We calculated the band gaps of 8 crystals of space group C2/m with mBJ. The calculations used VASP 6.6.1. The table gives the results. Before these calculations, all structures had been relaxed with PBE. Unlike the other columns, the mean atomic mass needs no calculation. The formula gives it.

```
crystal,band gap (eV),mean atomic mass (u)
Lu2O3,6.47,80
LiPS3,2.65,27
NaCrO2,3.61,27
Lu2Si2O7,7.46,47
Hf3SiO8,4.38,58
NbAlO4,4.31,31
ScInO3,4.56,42
V2Zn2O7,2.98,31
```

In most cases, a higher mean atomic mass goes with a larger band gap. Lu2O3 and Lu2Si2O7 go against this trend. The mean atomic mass of Lu2O3 is higher (80 u against 47 u). Yet its band gap is smaller: 6.47 eV against 7.46 eV.